### Results for crystals of space group R3m: elastic constant C12, elastic constant C13 and volume per atom

Below are the elastic constant C12, elastic constant C13 and volume per atom of 12 crystals of space group R3m, all calculated with PET-OMat-S in UPET 0.3.1.

<table>
<tr><th>crystal</th><th>C12 (GPa)</th><th>C13 (GPa)</th><th>volume per atom (Å³)</th></tr>
<tr><td>ZrHf2Ge2O10</td><td>167.58</td><td>201.49</td><td>10.38</td></tr>
<tr><td>ZrTaNbVC4</td><td>148.70</td><td>166.48</td><td>11.14</td></tr>
<tr><td>AlCu2Pt</td><td>132.58</td><td>102.55</td><td>13.36</td></tr>
<tr><td>LuFeCoO4</td><td>121.92</td><td>111.41</td><td>12.42</td></tr>
<tr><td>CoPt2IrSi8</td><td>114.63</td><td>135.46</td><td>15.26</td></tr>
<tr><td>TaSi7C8</td><td>96.50</td><td>76.51</td><td>10.95</td></tr>
<tr><td>TiAl2Co</td><td>93.69</td><td>81.96</td><td>14.67</td></tr>
<tr><td>MgGeN2</td><td>84.03</td><td>49.20</td><td>12.32</td></tr>
<tr><td>Mg2Zn3SeS4</td><td>43.94</td><td>36.29</td><td>22.03</td></tr>
<tr><td>AlSbP2</td><td>34.89</td><td>9.70</td><td>26.53</td></tr>
<tr><td>Al5In2Sb2As5</td><td>34.56</td><td>30.87</td><td>27.03</td></tr>
<tr><td>Si3Sn5</td><td>26.15</td><td>22.05</td><td>30.07</td></tr>
</table>

On the whole, the volume per atom falls as the elastic constant C12 rises in this table. AlCu2Pt doesn't follow this. Its elastic constant C12 is higher than that of TaSi7C8 (132.58 GPa against 96.50 GPa), yet its volume per atom, 13.36 Å³, is larger than the 10.95 Å³ of TaSi7C8. Another case is CoPt2IrSi8, which has a higher elastic constant C12 than MgGeN2 (114.63 GPa vs. 84.03 GPa) and still ends up with a larger volume per atom: 15.26 Å³, compared with 12.32 Å³ for MgGeN2. Si3Sn5 has the largest volume per atom in the table, at 30.07 Å³, and ZrHf2Ge2O10 the smallest, at 10.38 Å³.